# Formation energy, Young's modulus and minimum optical phonon frequency for a set of crystals of space group Cm that contain selenium

The table below lists the calculated formation energy, Young's modulus and minimum optical phonon frequency of 9 crystals of space group Cm that contain selenium. All values were obtained with MACE-MPA-0+D3(BJ) in MACE 0.3.16.

| crystal | formation energy (eV/atom) | Young's modulus (GPa) | min. optical phonon at Γ (cm⁻¹) |
|---|---|---|---|
| As2Se2S | -0.15 | 34.9 | 33.5 |
| Ga5InTe5Se | -0.34 | 39.4 | 35.0 |
| BiSb3Te3Se3 | -0.25 | 42.2 | 40.0 |
| Sn3Se5S | -0.43 | 43.2 | 34.2 |
| Ga4TeSe3 | -0.52 | 49.4 | 20.9 |
| Ga3TeSe2 | -0.50 | 49.6 | 49.1 |
| Ga6Se5S | -0.62 | 54.7 | 57.9 |
| ZrHf3Se2S6 | -1.60 | 62.4 | 23.3 |
| Mo3SeS5 | -0.95 | 114.8 | 148.4 |

Of all entries, ZrHf3Se2S6 shows the lowest formation energy, -1.60 eV/atom, and As2Se2S the highest, -0.15 eV/atom. When the crystals are compared pairwise, the one with the higher formation energy mostly has the lower Young's modulus. Not every pair follows the rule. For BiSb3Te3Se3 the formation energy is -0.25 eV/atom and for Ga5InTe5Se it is -0.34 eV/atom, yet the Young's modulus of BiSb3Te3Se3 (42.2 GPa) is higher than that of Ga5InTe5Se (39.4 GPa).